Calculated band gaps of crystals of space group R3m

We calculate the band gaps of 13 crystals of space group R3m. We use PBE and run the calculations in VASP 6.6.1. The table below shows the results. Before these calculations we relax all structures with LDA. The mean atomic mass is not a calculated result. It follows from the formula alone.

| crystal | mean atomic mass (u) | band gap (eV) |
|---|---|---|
| ZrTaSiN | 78.57 | 0.000 |
| GaAgTeO | 80.30 | 0.000 |
| GaAlSb2 | 85.06 | 0.470 |
| ScNbCo2Sb2 | 83.21 | 0.953 |
| GePbTe2 | 133.76 | 0.493 |
| Mg3Zn5Te6Se2 | 82.71 | 0.930 |
| GaAgSO | 56.41 | 0.000 |
| SbAs | 98.34 | 0.000 |
| GaAgSeO | 68.14 | 0.000 |
| Hf2Sn2Pb3C3 | 125.20 | 0.000 |
| Mg3Cd5Te6Se2 | 97.41 | 0.734 |
| CaHfO2F2 | 48.09 | 5.559 |
| NaAlSeS | 40.25 | 1.781 |

Compare the band gap with the mean atomic mass. No clear trend links them in this set.